The minimum direct gaps in the following table are calculated values. They were obtained with evGW@r2SCAN in VASP 6.6.1 for 12 crystals that contain indium. Note the two steps: the structures were relaxed with r2SCAN, and the properties were calculated afterwards with a different method. The mean atomic mass in the table is not a result of the calculations. It follows directly from the chemical formula.

\begin{tabular}{lrr}
\hline
crystal & minimum direct gap (eV) & mean atomic mass (u) \\
\hline
AlIn2N3 (Imm2) & 1.6 & 50 \\
Ga3InAs4 (P-43m) & 1.1 & 78 \\
GaIn4Sb2P3 (Imm2) & 0.6 & 87 \\
KInP2S7 (C2) & 4.1 & 40 \\
In6BSb7 (R3) & 0.3 & 111 \\
AlIn6Sb7 (R3) & 0.4 & 112 \\
Ga3InP4 (P-43m) & 2.2 & 56 \\
AlInP2 (Pmn2\_1) & 2.6 & 51 \\
In2CdGeP4 (I-42m) & 1.7 & 67 \\
Ga3InSb4 (P-43m) & 0.6 & 101 \\
In6SbAsP4 (C222) & 0.7 & 84 \\
GaIn4As2P3 (Imm2) & 1.0 & 77 \\
\hline
\end{tabular}

In most cases, the crystals whose minimum direct gap is larger are those whose mean atomic mass is lower. One exception is Ga3InP4, whose minimum direct gap of 2.2 eV is larger than the 1.6 eV of AlIn2N3, whilst its mean atomic mass, 56 u, is higher than 50 u.

The series Ga3InP4 2.2 eV, Ga3InAs4 1.1 eV, Ga3InSb4 0.6 eV replaces one element by the next one down its group, and each replacement lowers the minimum direct gap. The minimum direct gap ranges from 0.3 eV for In6BSb7 to 4.1 eV for KInP2S7.